The table below lists the mean nearest-neighbour distances of 13 crystals of space group Immm that contain oxygen, calculated with SevenNet-0+D3(BJ) in SevenNet 0.13.0. The column for mean atomic mass is computed from the formula of each crystal and is independent of the method used.

```
crystal	mean atomic mass (u)	mean nearest-neighbour distance (Å)
Li2CuO2	21.9	1.915
Mg4ZnO5	24.3	2.100
Mg2ZnO3	27.0	2.101
SiGeO4	27.5	1.801
Mg3Zn2O5	28.4	2.104
Mg4CdO5	29.0	2.098
HfTi2SiO8	35.9	1.875
HfSiGe2O8	40.0	1.861
Zr2HfSiO8	43.1	1.923
HfSiSn2O8	47.7	1.915
Hf2SiSnO8	52.6	1.913
Hf2TiSnO8	54.3	2.020
Hf2GeSnO8	56.4	1.981
```

The mean nearest-neighbour distance and the mean atomic mass do not appear to be related in any systematic way here. Although the mean nearest-neighbour distance is almost identical for Li2CuO2 (1.915 Å) and Zr2HfSiO8 (1.923 Å), the mean atomic mass is 21.9 u for the former and 43.1 u for the latter.